# Calculated mean nearest-neighbour distance and density of crystals of space group I-42d

In MACE, with MACE-MPA-0+D3(BJ), the mean nearest-neighbour distance and density were calculated for 10 crystals of space group I-42d, and the table reports the results.

```
crystal,mean nearest-neighbour distance (Å),density (g/cm³)
InAlN2,1.958,5.580
LiAlTe2,2.639,4.157
Hf2SiN4,1.830,8.655
CdGeAs2,2.501,5.494
LiInTe2,2.708,4.951
MgGeP2,2.371,3.058
CO2,1.404,3.089
InAgS2,2.499,4.889
InAgSe2,2.620,5.683
SnO2,1.967,3.786
```

The mean nearest-neighbour distance gives no clear indication of the density here. Of all entries, LiInTe2 shows the largest mean nearest-neighbour distance and CO2 the smallest, with 2.708 Å and 1.404 Å respectively.